For 11 crystals of space group Cm, the table reports density, formation energy and volume per atom as obtained from calculations with LDA. These calculations were carried out in SIESTA.

```
crystal        density (g/cm³)  formation energy (eV/atom)  volume per atom (Å³)
KZrTiSnO6                 3.42                      −2.631                  19.1
MgZnSi2O6                 4.11                      −2.847                   9.8
Cs2Ge2Br3Cl3              4.25                      −1.626                  29.6
Mg2Sn2SeS3                4.48                      −0.999                  21.4
MgCd3Se2S2                4.79                      −0.799                  25.3
Al2Ga2AsN3                4.87                      −0.849                  13.2
Sc2TaNbO8                 5.13                      −3.572                  13.3
Ge3Sn3Te3SeS2             6.01                      −0.344                  25.3
Cu4GeSnTe6                6.27                       0.074                  26.7
NbW2CN2                  13.62                      −0.998                  10.2
NiPd2Pt2                 16.07                      −0.004                  13.7
```

In most cases, a higher formation energy goes with a higher density. The trend does not hold for Cs2Ge2Br3Cl3 relative to Sc2TaNbO8. The formation energy is higher for Cs2Ge2Br3Cl3 (−1.626 eV/atom) than for Sc2TaNbO8 (−3.572 eV/atom). The density of Cs2Ge2Br3Cl3 (4.25 g/cm³) is nonetheless lower than that of Sc2TaNbO8 (5.13 g/cm³). The comparison of MgCd3Se2S2 with NbW2CN2 gives a further counterexample. Although MgCd3Se2S2 has a higher formation energy than NbW2CN2 (−0.799 eV/atom against −0.998 eV/atom), its density is lower (4.79 g/cm³ against 13.62 g/cm³). At 16.07 g/cm³, the density of NiPd2Pt2 is the highest in the set. At 3.42 g/cm³, that of KZrTiSnO6 is the lowest.

LDA usually gives volumes slightly smaller than measured ones. The densities are therefore slightly too high.